**Results for crystals that contain lead: mean nearest-neighbour distance, density and formation energy**

For 11 crystals that contain lead we compute the mean nearest-neighbour distance, density and formation energy with PBEsol in VASP. The table gives the values. Unlike the other columns, the mean atomic mass results from the formula alone.

| crystal | structure | mean nearest-neighbour distance (Å) | density (g/cm³) | formation energy (eV/atom) | mean atomic mass (u) |
|---|---|---|---|---|---|
| CdPb3Te4 | R-3m | 3.1420 | 8.148 | -0.34 | 155.6 |
| CdPb4Se5 | I4/mmm | 2.8934 | 8.110 | -0.51 | 133.6 |
| ZnPb6Se7 | R-3m | 2.9734 | 8.235 | -0.50 | 133.0 |
| In4SiPb | R3m | 2.9209 | 7.214 | 0.18 | 115.8 |
| CuPbAs | P4_2/mmc | 2.4839 | 7.409 | 0.27 | 115.2 |
| MgCd2Pb | P6_3/mmc | 2.9726 | 7.267 | 0.13 | 114.1 |
| SiSnPb2As4 | I-4 | 2.5420 | 6.794 | 0.09 | 107.6 |
| PbF2 | rutile | 2.4314 | 6.712 | -2.29 | 81.7 |
| ZnSnPbS3 | I4mm | 2.4584 | 5.973 | -0.47 | 81.2 |
| CaNi4Si2Pb | P-6m2 | 2.4490 | 7.202 | -0.39 | 67.3 |
| CaPbH4 | Pmn2_1 | 2.2787 | 5.627 | -0.09 | 41.9 |

In most cases a higher mean atomic mass comes with a higher density. PbF2 departs from this tendency. Its mean atomic mass is higher than that of CaNi4Si2Pb (81.7 u against 67.3 u), but its density is lower (6.712 g/cm³ against 7.202 g/cm³). Although PbF2 has the heavier atoms, its density is lower than that of CaNi4Si2Pb. Each atom in PbF2 occupies 20.22 Å³, compared with 15.51 Å³ in CaNi4Si2Pb, and this larger volume outweighs the extra mass. ZnPb6Se7 gives the highest density, 8.235 g/cm³. At the other end, CaPbH4 gives 5.627 g/cm³. For the 3 crystals that contain cadmium, the mean density is 7.842 g/cm³, compared with 6.896 g/cm³ for the rest.